**Computed minimum direct gap and energy above the bulk for a set of sheets that contain bismuth**

For 14 sheets that contain bismuth, the minimum direct gap and energy above the bulk were calculated with rev-vdW-DF2 in Quantum ESPRESSO. The values are given below.

```json
[
  {"crystal": "NbSn2BiO6", "form": "2 layers", "minimum direct gap (eV)": 2.5, "energy above the bulk (J/m²)": 0.22},
  {"crystal": "AgBiP2Se6", "form": "single layer", "minimum direct gap (eV)": 1.5, "energy above the bulk (J/m²)": 0.28},
  {"crystal": "PbBi2Se4", "form": "single layer", "minimum direct gap (eV)": 1.2, "energy above the bulk (J/m²)": 0.30},
  {"crystal": "SnBiSbS4", "form": "single layer", "minimum direct gap (eV)": 0.9, "energy above the bulk (J/m²)": 0.30},
  {"crystal": "BiSb5Te7Se2", "form": "single layer", "minimum direct gap (eV)": 0.9, "energy above the bulk (J/m²)": 0.29},
  {"crystal": "Ge2Bi2Se5", "form": "single layer", "minimum direct gap (eV)": 0.9, "energy above the bulk (J/m²)": 0.31},
  {"crystal": "SrBiS2F", "form": "single layer", "minimum direct gap (eV)": 0.8, "energy above the bulk (J/m²)": 0.56},
  {"crystal": "GaBi2SbTe6", "form": "single layer", "minimum direct gap (eV)": 0.7, "energy above the bulk (J/m²)": 0.37},
  {"crystal": "Bi2S3", "form": "3 layers", "minimum direct gap (eV)": 0.7, "energy above the bulk (J/m²)": 0.30},
  {"crystal": "BiSbTeSe2", "form": "2 layers", "minimum direct gap (eV)": 0.6, "energy above the bulk (J/m²)": 0.32},
  {"crystal": "Bi3SbTe6", "form": "2 layers", "minimum direct gap (eV)": 0.5, "energy above the bulk (J/m²)": 0.35},
  {"crystal": "GeBi2Te3Se", "form": "single layer", "minimum direct gap (eV)": 0.5, "energy above the bulk (J/m²)": 0.38},
  {"crystal": "Bi2Se3", "form": "3 layers", "minimum direct gap (eV)": 0.4, "energy above the bulk (J/m²)": 0.32},
  {"crystal": "Bi2Te2Se", "form": "3 layers", "minimum direct gap (eV)": 0.3, "energy above the bulk (J/m²)": 0.41}
]
```

Crystals with a larger minimum direct gap mostly have a lower energy above the bulk. An exception is SrBiS2F: its minimum direct gap is larger than that of Bi2Se3 (0.8 eV against 0.4 eV), yet its energy above the bulk is higher (0.56 J/m² against 0.32 J/m²).